### Calculated band gap, ionisation energy and electron affinity for films with (11-20) faces

For 6 films with (11-20) faces, the band gap, ionisation energy and electron affinity were calculated with WC using GPAW 26.7.0. The results are collected in the following table. Structural relaxation had been performed separately, with HSE06, before the values reported here were computed.

\begin{tabular}{lrrrrr}
\hline
crystal & crystal structure & film & band gap (eV) & ionisation energy (eV) & electron affinity (eV) \\
\hline
GaBiTeO6(11-20) & P312 & 10.4 Å & 2.2 & 6.95 & 4.8 \\
CsIBr2(11-20) & R-3m & 6.4 Å & 2.1 & 6.21 & 4.1 \\
GaSiO3(11-20) & P-31m & 9.4 Å & 3.3 & 7.32 & 4.1 \\
MgZn2P2(11-20) & P-3m1 & 9.8 Å & 0.6 & 4.62 & 4.0 \\
AlBPN(11-20) & P3m1 & 9.5 Å & 1.6 & 5.06 & 3.5 \\
MgSnPbSe3(11-20) & P3m1 & 4.1 Å & 1.8 & 5.09 & 3.3 \\
\hline
\end{tabular}

When the rows are arranged by band gap, the values of ionisation energy are found in the same order throughout, with no exception. The band gap ranges from 0.6 eV for MgZn2P2(11-20) to 3.3 eV for GaSiO3(11-20).